# Table of outward shift of the neighbours and maximum shift of a host atom for point defects in crystals that contain germanium

For 13 point defects in crystals that contain germanium, we calculated the outward shift of the neighbours and maximum shift of a host atom with PET-OMat-S, using UPET. The results are collected in the table below.

```json
[
  {"crystal": "HfNiGe", "crystal structure": "I-4m2", "defect": "Ge-on-Hf antisite, +2% biaxial strain in the (001) plane, cell of 24 atoms", "mean outward shift of neighbours (Å)": -0.02, "max. shift of a host atom (Å)": 0.051},
  {"crystal": "Hf4Co7Ge6", "crystal structure": "Im-3m", "defect": "Co vacancy (4-fold site), cell of 33 atoms", "mean outward shift of neighbours (Å)": -0.05, "max. shift of a host atom (Å)": 0.053},
  {"crystal": "NaAlGe", "crystal structure": "P4/nmm", "defect": "Ge-on-Al antisite, cell of 24 atoms", "mean outward shift of neighbours (Å)": 0.03, "max. shift of a host atom (Å)": 0.059},
  {"crystal": "Si5GeN8", "crystal structure": "Pm", "defect": "Ge-on-Si antisite (site 2 of 5), cell of 28 atoms", "mean outward shift of neighbours (Å)": 0.08, "max. shift of a host atom (Å)": 0.083},
  {"crystal": "Ti5Ge3N", "crystal structure": "P6_3/mcm", "defect": "Ti vacancy (8-fold site), cell of 35 atoms", "mean outward shift of neighbours (Å)": -0.08, "max. shift of a host atom (Å)": 0.091},
  {"crystal": "Si2GeSn", "crystal structure": "R3m", "defect": "Ge-on-Sn antisite, cell of 28 atoms", "mean outward shift of neighbours (Å)": -0.14, "max. shift of a host atom (Å)": 0.140},
  {"crystal": "Si7GeSn2", "crystal structure": "R3m", "defect": "Ge-on-Sn antisite (next to 1 Ge and 3 Si), cell of 30 atoms", "mean outward shift of neighbours (Å)": -0.14, "max. shift of a host atom (Å)": 0.140},
  {"crystal": "ZnGeO3", "crystal structure": "R3c", "defect": "Zn-on-Ge antisite, cell of 40 atoms", "mean outward shift of neighbours (Å)": 0.12, "max. shift of a host atom (Å)": 0.226},
  {"crystal": "Si6GeC5", "crystal structure": "Cm", "defect": "Si-on-C antisite (site 5 of 5), cell of 24 atoms", "mean outward shift of neighbours (Å)": 0.22, "max. shift of a host atom (Å)": 0.255},
  {"crystal": "Pt4SiGe", "crystal structure": "Cmmm", "defect": "Pt-on-Si antisite, cell of 24 atoms", "mean outward shift of neighbours (Å)": 0.12, "max. shift of a host atom (Å)": 0.331},
  {"crystal": "SiGe9", "crystal structure": "R3m", "defect": "Ge vacancy (site 4 of 9), cell of 29 atoms", "mean outward shift of neighbours (Å)": -0.31, "max. shift of a host atom (Å)": 0.334},
  {"crystal": "Si4Ge3C", "crystal structure": "P-43m", "defect": "Ge-on-C antisite, cell of 32 atoms", "mean outward shift of neighbours (Å)": 0.41, "max. shift of a host atom (Å)": 0.406},
  {"crystal": "Si2GeC", "crystal structure": "Pm", "defect": "C vacancy (site 1 of 3), cell of 23 atoms", "mean outward shift of neighbours (Å)": -0.19, "max. shift of a host atom (Å)": 0.462}
]
```

We find no clear relation between the maximum shift of a host atom and the outward shift of the neighbours in this table.